# Crystals with the zinc-blende structure: calculated lattice parameter a and Young's modulus

The table lists lattice parameter a and Young's modulus for 8 crystals with the zinc-blende structure, all calculated at the PBE level with GPAW.

| crystal | a (Å) | Young's modulus (GPa) |
|---|---|---|
| CdSe | 6.184 | 41.38 |
| BP | 4.551 | 364.26 |
| CdTe | 6.595 | 36.73 |
| AlP | 5.511 | 118.15 |
| GaP | 5.544 | 121.97 |
| InP | 5.947 | 80.72 |
| SiPb | 6.274 | 63.79 |
| MgSe | 5.991 | 43.42 |

Sorting by Young's modulus puts the crystals roughly, but not strictly, in order of falling lattice parameter a. Compare GaP with AlP. The Young's modulus of GaP is 121.97 GPa, that of AlP 118.15 GPa, and yet the lattice parameter a of GaP (5.544 Å) is larger than that of AlP (5.511 Å). Down one group of the periodic table the Young's modulus changes direction along the way: BP 364.26 GPa, AlP 118.15 GPa, GaP 121.97 GPa, InP 80.72 GPa. The Young's modulus ranges from 36.73 GPa for CdTe to 364.26 GPa for BP. Averaged over the 4 crystals that contain phosphorus, the Young's modulus is 171.28 GPa, against 46.33 GPa for the rest.